Computed isotopically pure lattice thermal conductivity at 300 K and density of crystals of space group Pmc2_1

The table lists isotopically pure lattice thermal conductivity at 300 K and density for 7 crystals of space group Pmc2_1. I calculated every value with PBEsol, running VASP 6.6.1.

| crystal | lattice thermal conductivity at 300 K, single isotopes (W/(m K)) | density (g/cm³) |
|---|---|---|
| MgZnSe2 | 10 | 4.24 |
| ZnBeTe2 | 19 | 5.50 |
| ZnBeS2 | 26 | 3.47 |
| MgZnO2 | 32 | 4.26 |
| ZnGaNO | 39 | 5.88 |
| Ga2PN | 57 | 5.00 |
| B2PN | 159 | 3.22 |

Between the density and the isotopically pure lattice thermal conductivity at 300 K there is no clear connection in these results. Of all the crystals here, ZnGaNO has the highest density (5.88 g/cm³) and B2PN the lowest (3.22 g/cm³).